The table below lists the net spin moment per atom and degree of spin polarisation near the Fermi level of 7 crystals that contain silicon, which I calculated with LDA in CP2K 2026.2. These values rest on structures that had already been relaxed, using PBEsol rather than the present method. The column with the mean atomic mass needs no calculation, since the formula already fixes it.

```
crystal     structure  net moment per atom (μB)  mean atomic mass (u)  degree of spin polarisation (%)
Mn2GaCo4Si       R-3m                      1.13                  55.4                             86.0
Fe2Si        P6_3/mmc                      1.11                  46.6                             44.3
MnNiSi       P6_3/mmc                      0.82                  47.2                              8.5
MnCo3Si3Pb         R3                      0.27                  65.4                             62.8
FeCuSi2        Pmn2_1                      0.23                  43.9                             27.9
Cu2SiGeO6          R3                      0.20                  32.4                            100.0
V3CoNi3Si          Pm                      0.15                  52.0                             11.6
```

The degree of spin polarisation near the Fermi level ranges from 8.5 % for MnNiSi up to 100.0 % for Cu2SiGeO6. A plot of net spin moment per atom against degree of spin polarisation near the Fermi level for these crystals would show no clear trend.

These calculations do not tell me whether all of these crystals can be made, and some of them exist only on paper.